## Comparing crystals that contain titanium by volume per atom and density

Using PBE in VASP 6.6.1, we calculated the volume per atom and density of 18 crystals that contain titanium, and the results are collected in the table below. The mean atomic mass in the table is not a calculated result, but follows directly from each formula.

```
crystal       structure  volume per atom (Å³)  mean atomic mass (u)  density (g/cm³)
TiH5                 P1                   7.9                  8.82              1.8
KTi           CsCl type                  32.1                 43.48              2.2
TiAl5            I4/mmm                  19.8                 30.46              2.6
Ti2BeAlB           P3m1                  13.6                 28.51              3.5
TiAl2              Cmmm                  16.0                 33.94              3.5
TiBr3              R-3m                  33.4                 71.89              3.6
CaTi3             Fm-3m                  20.5                 45.92              3.7
Ti2Cl       cubic Laves                  19.5                 43.73              3.7
TiB5              F-43m                   7.5                 16.99              3.8
Ti3B2              R-3m                  13.4                 33.04              4.1
TiB           rock salt                  11.6                 29.34              4.2
TiBH             P6/mmm                   7.8                 19.89              4.2
NaTi4Pd           F-43m                  18.0                 53.48              4.9
Ti2NbB3           P-3m1                  11.8                 36.84              5.2
TiGeSn2Se6        Fm-3m                  25.5                 83.17              5.4
TiRu3O8            Immm                  10.7                 39.92              6.2
Hf3Ti          P6_3/mmc                  21.2                145.83             11.4
TiOs          CsCl type                  14.8                119.05             13.4
```

TiBr3 has the largest volume per atom in the table, 33.4 Å³, and TiB5 the smallest volume per atom, 7.5 Å³. On the whole, crystals with a larger volume per atom also have a higher mean atomic mass, though the rule is not strict. The trend is not without exceptions. The volume per atom of KTi is larger than that of TiOs, 32.1 Å³ compared with 14.8 Å³, but the mean atomic mass of KTi is lower: 43.48 u against 119.05 u. TiAl5 and TiRu3O8 break the pattern too: TiAl5 has the larger volume per atom (19.8 Å³ against 10.7 Å³), yet its mean atomic mass, at 30.46 u, is lower than that of TiRu3O8 (39.92 u). If the table is split in two, the 6 crystals that contain boron average 10.9 Å³ in volume per atom, while the remaining ones average 19.9 Å³.